Comparison of bulk modulus, minimum optical phonon frequency and elastic constant C11 across crystals of space group R3m

The values of bulk modulus, minimum optical phonon frequency and elastic constant C11 shown here for 13 crystals of space group R3m come from SevenNet-0+D3(BJ) calculations carried out in SevenNet.

| crystal | bulk modulus (GPa) | min. optical phonon at Γ (cm⁻¹) | C11 (GPa) |
|---|---|---|---|
| Si6GeC7 | 216.7 | 90.7 | 393 |
| Y2ScInN4 | 162.9 | 90.3 | 280 |
| MoTeSe | 53.1 | 95.6 | 115 |
| Bi3SbSe6 | 46.7 | 18.1 | 70 |
| BiSbTeSe2 | 45.0 | 38.9 | 69 |
| NbSbN2Cl2 | 44.5 | 81.3 | 68 |
| Zn5Hg2Te6S | 47.2 | 11.2 | 63 |
| Mg2Zn3Cd2Te7 | 43.3 | 16.2 | 62 |
| BiSbTe2Se | 40.3 | 39.0 | 60 |
| SbAsTeSe2 | 47.2 | 39.4 | 60 |
| InSe | 23.7 | 15.9 | 59 |
| InSb3Te4Se2 | 43.1 | 15.7 | 58 |
| InCdAsTe | 42.1 | 33.5 | 56 |

A higher elastic constant C11 tends to go with a higher bulk modulus, although not in every case. One exception is NbSbN2Cl2 against SbAsTeSe2: NbSbN2Cl2 has the higher elastic constant C11 (68 GPa against 60 GPa), yet its bulk modulus is lower, at 44.5 GPa compared with 47.2 GPa. The bulk modulus ranges from 23.7 GPa for InSe up to 216.7 GPa for Si6GeC7.